We ran revPBE+D3(BJ) calculations in VASP 6.6.1 for 8 crystals of two elements and report their density and volume per atom in the following table. Unlike the other columns, the mean atomic mass is simply worked out from the formula.

| crystal | structure | density (g/cm³) | mean atomic mass (u) | volume per atom (Å³) |
|---|---|---|---|---|
| BiTe | R-3m | 9.0 | 168.29 | 31.12 |
| SnSe | rock salt | 6.3 | 98.84 | 26.24 |
| NbTe | WC type | 9.0 | 110.25 | 20.36 |
| ZnS | P6_3mc | 4.2 | 48.72 | 19.21 |
| NiSi2 | fluorite | 5.0 | 38.29 | 12.70 |
| Co2As | P-6m2 | 9.3 | 64.26 | 11.51 |
| Fe2O3 | R-3c | 6.1 | 31.94 | 8.70 |
| BN | R3m | 2.4 | 12.41 | 8.45 |

In most cases, the crystal with the higher mean atomic mass also has the larger volume per atom. Compare NbTe and SnSe: NbTe has a higher mean atomic mass, 110.25 u against 98.84 u, and still its volume per atom of 20.36 Å³ is smaller than the 26.24 Å³ of SnSe. The largest volume per atom belongs to BiTe, at 31.12 Å³. The smallest belongs to BN, at 8.45 Å³.